The 10 point defects in crystals that contain oxygen in this table are compared by change in volume per atom, maximum atomic spin moment, distance to the site's neighbours and gap between filled and empty levels. The calculations used PBEsol and were run in VASP 6.6.1.

| crystal | crystal structure | defect | change in volume (%) | max. spin moment of an atom (μB) | mean distance to neighbours (Å) | gap between filled and empty levels (eV) |
|---|---|---|---|---|---|---|
| LiAlO2 | R-3m | 14.3% Cd, +1% biaxial strain in the (0001) plane | 1.72 | 0.1 | 2.1435 | 0.0 |
| Ga2O3 | C2/m | 8.33% N | 1.12 | 0.6 | 1.9301 | 0.9 |
| ZrHf3O8 | Amm2 | N-doped, cell of 24 atoms | 0.64 | 0.4 | 2.0765 | 0.1 |
| SiGeO4 | C222_1 | Sb-doped, cell of 24 atoms | 5.39 | 0.2 | 1.9831 | 0.5 |
| ScGaO3 | R3c | Zn-doped, cell of 40 atoms | −0.54 | 0.1 | 2.0969 | 0.0 |
| ScTaO4 | Cmmm | N-doped, −3% biaxial strain in the (100) plane, cell of 24 atoms | 0.28 | 0.4 | 2.0133 | 0.4 |
| AlInO3 | R32 | Pb-doped, cell of 40 atoms | 1.50 | 0.2 | 2.3261 | 0.0 |
| Ga2CdO4 | spinel | 3.12% N | 0.20 | 0.4 | 2.0348 | 0.3 |
| Y2Si2O7 | C2/m | 25% Al | 2.28 | 0.3 | 1.7549 | 0.0 |
| SrO | rock salt | K-doped, cell of 32 atoms | 0.61 | 0.1 | 2.6917 | 0.0 |

In most of the table, where the gap between filled and empty levels is larger, the maximum atomic spin moment is larger as well. The tendency does not hold for Sb-doped SiGeO4 and N-doped ZrHf3O8. The gap between filled and empty levels of Sb-doped SiGeO4, 0.5 eV, is larger than that of N-doped ZrHf3O8, 0.1 eV, but its maximum atomic spin moment, 0.2 μB, is smaller than the 0.4 μB of N-doped ZrHf3O8.